Below are the band gap, density of states near the Fermi level and volume per atom for 8 crystals that contain zinc. I obtained every value from LDA calculations run in GPAW.

```
crystal,structure,band gap (eV),DOS within 0.2 eV of the Fermi level (states/eV per atom),volume per atom (Å³)
Zn2PBr,P-6m2,0.0,0.147,20.73
BaZn2Si2,I4/mmm,0.0,0.186,19.23
ZnAg3,Cu3Au type,0.0,0.262,15.37
Zn6Mo,Fm-3m,0.0,0.730,14.94
Mg2ZnCu3,R-3m,0.0,0.371,13.72
LiZn,Fd-3m,0.0,0.293,13.14
Ti4ZnSnN2,P-6m2,0.0,0.559,13.04
ZnCo,CsCl type,0.0,1.442,10.95
```

I find the largest volume per atom for Zn2PBr, at 20.73 Å³, and the smallest volume per atom for ZnCo, at 10.95 Å³. I see a general tendency for a higher density of states near the Fermi level to go with a smaller volume per atom. I note an exception in Zn6Mo compared with LiZn: its density of states near the Fermi level is higher (0.730 states/eV per atom versus 0.293 states/eV per atom), while its volume per atom is larger (14.94 Å³ versus 13.14 Å³).